**Point defects in crystals that contain yttrium compared by maximum shift of a host atom and defect formation energy**

Here we compare 8 point defects in crystals that contain yttrium by their maximum shift of a host atom and defect formation energy. The values are not measured but calculated, with PET-OMAD-S in UPET 0.3.1.

| crystal | crystal structure | defect | max. shift of a host atom (Å) | defect formation energy (eV) |
|---|---|---|---|---|
| YAl3 | P6_3/mmc | Al-on-Y antisite, cell of 24 atoms | 0.20 | 3.1 |
| YAgAu4 | F-43m | Ag-on-Y antisite, cell of 24 atoms | 0.33 | 2.9 |
| Y2ScInN4 | I-4m2 | N vacancy (next to 2 In, 1 Sc and 3 Y), cell of 31 atoms | 0.13 | 2.2 |
| Y3InP4 | Pm-3m | P vacancy (next to 2 In and 4 Y), cell of 31 atoms | 0.12 | 1.8 |
| Y2Sc2InN5 | C2/m | Y-on-Sc antisite, cell of 30 atoms | 0.08 | 0.5 |
| YSb | rock salt | Li interstitial, cell of 33 atoms | 0.20 | 0.0 |
| Y2C2IBr | – | Br-on-I antisite, sheet, cell of 24 atoms | 0.01 | -0.7 |
| Y5Pb3 | P6_3/mcm | H interstitial, cell of 33 atoms | 0.02 | -0.7 |

Crystals with a higher defect formation energy mostly have a larger maximum shift of a host atom as well. Compare the P vacancy in Y3InP4 with the Li interstitial in YSb. The defect formation energy of the P vacancy in Y3InP4 is 1.8 eV, that of the Li interstitial in YSb 0.0 eV, and yet the maximum shift of a host atom of the P vacancy in Y3InP4 (0.12 Å) is smaller than that of the Li interstitial in YSb (0.20 Å). Each defect is taken to be neutral, and its energy is calculated for atoms exchanged with the pure elements.